# Calculated work function and density of states near the Fermi level of films with (010) faces

The following table holds the work function and density of states near the Fermi level of 19 films with (010) faces. All values come from calculations with LDA in GPAW 26.7.0. A relaxation with PBEsol precedes these calculations and fixes the structures.

```
crystal           crystal structure                     film  work function (eV)  DOS within 0.2 eV of the Fermi level (states/eV per atom)
Pt2SiGe(010)                 P2_1/m                    7.3 Å               5.006                                                      0.389
Pt3TeSe4S(010)                   Cm                    7.6 Å               5.223                                                      0.520
TiIrSi2(010)                 P2_1/m                    8.0 Å               4.996                                                      0.625
CoGe(010)                      C2/m                    9.3 Å               4.955                                                      0.815
Li2Ga(010)                     Cmcm                    4.7 Å               3.260                                                      0.518
Si3Ge3PbC(010)                   Cm                   11.5 Å               4.474                                                      0.294
PdPt5Ge3(010)                  Amm2                   17.6 Å               5.412                                                      0.269
Al3Cu(010)                     C2/m                    7.0 Å               4.299                                                      0.412
CaSn(010)                      Cmcm                   22.9 Å               2.766                                                      0.459
TaWSi2Ge2(010)                 Amm2                    9.3 Å               4.562                                                      0.573
TiSi2(010)                     Fddd                   10.2 Å               4.828                                                      0.534
TiGe2(010)                        –  11 Å, Ge at the surface               4.810                                                      0.536
TiSiGe(010)                    C2/c                   16.7 Å               4.787                                                      0.483
Fe3Co(010)                     Cmmm                    5.9 Å               4.405                                                      1.040
WMo(010)                       Cmmm                   11.1 Å               4.901                                                      0.799
TaNbB2(010)                    Amm2                    9.8 Å               4.340                                                      0.508
HfWO4(010)                     Cmmm                   10.4 Å               3.946                                                      0.690
AlNi2Pt2Si3(010)                  –  11 Å, Al at the surface               4.385                                                      0.436
AlBAsN(010)                      Cm                    3.9 Å               4.333                                                      0.432
```

Among the crystals, Fe3Co(010) reaches the highest density of states near the Fermi level with 1.040 states/eV per atom, while PdPt5Ge3(010) shows the lowest density of states near the Fermi level with 0.269 states/eV per atom. Comparing the work function with the density of states near the Fermi level, we see no consistent pattern.